The 6 films that contain carbon in the table below are compared by their ionisation energy and electron affinity. Every entry is a calculated value, obtained with optB88-vdW as implemented in CP2K. The geometries were not optimised in these calculations but taken from an earlier relaxation with PBE.

```
crystal,crystal structure,film,ionisation energy (eV),electron affinity (eV)
SiC(110),zinc blende,"7.8 Å, H-capped",5.4,3.037
VGaC2(10-10),P6_3mc,11.4 Å,4.0,3.900
TiSiC2(11-20),P6_3mc,4.8 Å,4.4,4.318
NbSiC2(11-20),R3m,6.4 Å,4.4,4.378
Ge4SnC(11-20),P3m1,7.8 Å,4.6,4.386
Si2GeC(11-20),P3m1,6.9 Å,4.6,4.494
```

In this table, the ionisation energy and the electron affinity show no clear relation to each other. Among these crystals, Si2GeC(11-20) has the largest electron affinity, at 4.494 eV, and SiC(110) the smallest, at 3.037 eV.